### Crystals that contain nitrogen, calculated volume per atom and density of states near the Fermi level

This record gives calculated volume per atom and density of states near the Fermi level for 9 crystals that contain nitrogen. The calculations were run in VASP 6.6.1 with r2SCAN.

```json
[
  {"crystal": "CrWN2 (Pmm2)", "volume per atom (Å³)": 9.17, "DOS within 0.2 eV of the Fermi level (states/eV per atom)": 0.63},
  {"crystal": "TaVN2 (Imm2)", "volume per atom (Å³)": 9.77, "DOS within 0.2 eV of the Fermi level (states/eV per atom)": 0.07},
  {"crystal": "TiRuCN (P3m1)", "volume per atom (Å³)": 10.02, "DOS within 0.2 eV of the Fermi level (states/eV per atom)": 0.55},
  {"crystal": "HfTaNb2N4 (P4mm)", "volume per atom (Å³)": 10.92, "DOS within 0.2 eV of the Fermi level (states/eV per atom)": 0.39},
  {"crystal": "Zr2TiMoN4 (I-4m2)", "volume per atom (Å³)": 10.99, "DOS within 0.2 eV of the Fermi level (states/eV per atom)": 0.55},
  {"crystal": "Zr2MoN3 (P-3m1)", "volume per atom (Å³)": 11.40, "DOS within 0.2 eV of the Fermi level (states/eV per atom)": 0.50},
  {"crystal": "Zr2Hf3N5 (C2/m)", "volume per atom (Å³)": 11.73, "DOS within 0.2 eV of the Fermi level (states/eV per atom)": 0.31},
  {"crystal": "ZrTaN (P4/nmm)", "volume per atom (Å³)": 14.81, "DOS within 0.2 eV of the Fermi level (states/eV per atom)": 0.57},
  {"crystal": "BaN2 (C2/c)", "volume per atom (Å³)": 18.42, "DOS within 0.2 eV of the Fermi level (states/eV per atom)": 0.48}
]
```

The data showed no consistent trend between the density of states near the Fermi level and the volume per atom. The largest volume per atom in the table belonged to BaN2, at 18.42 Å³, and the smallest to CrWN2, at 9.17 Å³.